Crystals that contain tantalum: densities of states near the Fermi level

What follows are the calculated densities of states near the Fermi level of 17 crystals that contain tantalum. The method was PBEsol, and the program was SIESTA 5.4.2. A separate method, r2SCAN, was used to relax the structures first. No calculation was needed for the mean atomic mass. The chemical formula fixes it.

| crystal | DOS within 0.2 eV of the Fermi level (states/eV per atom) | mean atomic mass (u) |
|---|---|---|
| Ti4TaC5 (R-3m) | 0.228 | 43.25 |
| Ti2Ta2VN5 (P-6m2) | 0.519 | 57.86 |
| TiTa2NbN4 (Pmm2) | 0.456 | 69.84 |
| TaCo6Mo (P-6m2) | 0.986 | 78.81 |
| Ti2Ta2CN (P3m1) | 0.670 | 80.61 |
| Ta2V2CN (P3m1) | 0.439 | 81.63 |
| Ta2NbCN2 (Pm) | 0.219 | 82.47 |
| TaCo6W (P4/mmm) | 0.986 | 89.80 |
| TaCu6W (P4/mmm) | 0.560 | 93.26 |
| TaNb2WC2 (P3m1) | 0.357 | 95.77 |
| TaC (P-62m) | 0.660 | 96.48 |
| TaW3Si5 (Cm) | 0.374 | 96.99 |
| TaN (P-62m) | 0.100 | 97.48 |
| TaNb6 (I4/mmm) | 1.540 | 105.48 |
| HfTa2Ge6 (C222) | 0.252 | 108.46 |
| TiTa2Ru3 (P4/mmm) | 0.916 | 118.83 |
| Ta3Nb2 (I4/mmm) | 1.495 | 145.73 |

The mean atomic mass and the density of states near the Fermi level do not follow each other in any obvious way. The density of states near the Fermi level spans a range from 0.100 states/eV per atom for TaN to 1.540 states/eV per atom for TaNb6.